The table covers 18 films with (001) faces. Each row gives electron affinity and minimum direct gap as calculated with PBE, using CP2K 2026.2.

| crystal | crystal structure | film | electron affinity (eV) | minimum direct gap (eV) |
|---|---|---|---|---|
| YNbO4(001) | P2/c | 10.6 Å | 3.749 | 3.577 |
| HfSi2O6(001) | – | 8 Å, Hf at the surface | 1.241 | 1.332 |
| Si(001) | diamond | 4.1 Å, H-capped | 3.300 | 2.678 |
| ZrHfO4(001) | P2_1/c | 10.7 Å | 2.923 | 3.571 |
| Al2Ge2O7(001) | C2/c | 9.1 Å | 4.712 | 3.255 |
| BiSeCl(001) | Pnma | 7.8 Å | 4.350 | 1.856 |
| SrCaGe(001) | Pnma | 9.2 Å | 2.260 | 0.148 |
| TiO2(001) | Pbcn | 4.9 Å | 4.519 | 2.471 |
| TeO2(001) | P2_12_12_1 | 8.8 Å | 4.045 | 2.925 |
| SrTe2(001) | Pa-3 | 7.9 Å | 2.959 | 1.566 |
| Ba2PbO4(001) | I4/mmm | 20.1 Å | 2.869 | 1.030 |
| GeO2(001) | Pbcn | 4.8 Å | 4.967 | 2.838 |
| CaO(001) | – | 14 Å, Ca at the surface | 0.654 | 3.311 |
| Sc2AlN3(001) | Immm | 13.9 Å | 2.679 | 0.692 |
| PbCO3(001) | Pnma | 4.3 Å | 2.426 | 3.321 |
| Ta3N5(001) | Cmcm | 10.3 Å | 3.563 | 1.447 |
| ZrGeO4(001) | I4_1/a | 7.9 Å | 3.903 | 3.582 |
| Li2HIO(001) | Pnma | 9.9 Å | 1.968 | 3.769 |

The electron affinity tells you little about the minimum direct gap here. The two show no clear link in this table. Nearly the same electron affinity, 2.923 eV for ZrHfO4(001) and 2.869 eV for Ba2PbO4(001), comes here with clearly different values of minimum direct gap: 3.571 eV and 1.030 eV.